Below you will find 11 crystals that contain arsenic. Their bulk modulus, density, mean nearest-neighbour distance and Young's modulus were computed with GFN1-xTB in tblite.

<table>
<tr><th>crystal</th><th>structure</th><th>bulk modulus (GPa)</th><th>density (g/cm³)</th><th>mean nearest-neighbour distance (Å)</th><th>Young's modulus (GPa)</th></tr>
<tr><td>Ga5In2As7</td><td>R3m</td><td>58.3</td><td>5.354</td><td>2.481</td><td>64.29</td></tr>
<tr><td>In8As5P3</td><td>Amm2</td><td>58.1</td><td>5.239</td><td>2.597</td><td>47.81</td></tr>
<tr><td>AlGaInAs3</td><td>Fdd2</td><td>57.1</td><td>5.136</td><td>2.439</td><td>55.12</td></tr>
<tr><td>Ga6SbAs5</td><td>Cm</td><td>55.9</td><td>5.091</td><td>2.507</td><td>72.33</td></tr>
<tr><td>GaInAsP</td><td>P3m1</td><td>64.5</td><td>4.943</td><td>2.478</td><td>71.27</td></tr>
<tr><td>AlGa5As6</td><td>Pm</td><td>50.8</td><td>4.825</td><td>2.472</td><td>68.53</td></tr>
<tr><td>Ga5InAs3P3</td><td>P3m1</td><td>65.2</td><td>4.606</td><td>2.446</td><td>72.72</td></tr>
<tr><td>Ga2AsP</td><td>P3m1</td><td>63.2</td><td>4.396</td><td>2.455</td><td>85.31</td></tr>
<tr><td>Al3GaAs3P</td><td>R3m</td><td>65.0</td><td>3.826</td><td>2.411</td><td>80.44</td></tr>
<tr><td>Al6Ga4In2As3P9</td><td>P1</td><td>68.7</td><td>3.603</td><td>2.410</td><td>79.93</td></tr>
<tr><td>Al4As3P</td><td>P-4m2</td><td>68.7</td><td>3.501</td><td>2.401</td><td>78.77</td></tr>
</table>

On the whole, a higher density goes with a lower bulk modulus in this table. Expect some exceptions. Not every pair follows this. For Ga5In2As7 the density is 5.354 g/cm³ and the bulk modulus is 58.3 GPa. For AlGa5As6 they are 4.825 g/cm³ and 50.8 GPa. So the higher density here comes with the higher bulk modulus. In8As5P3 is also an exception when compared with Ga6SbAs5. Its density is higher, 5.239 g/cm³ compared with 5.091 g/cm³, while its bulk modulus is higher, 58.1 GPa compared with 55.9 GPa. Crystals that contain phosphorus (7 of them) have a mean bulk modulus of 64.8 GPa, whereas the other crystals average 55.5 GPa.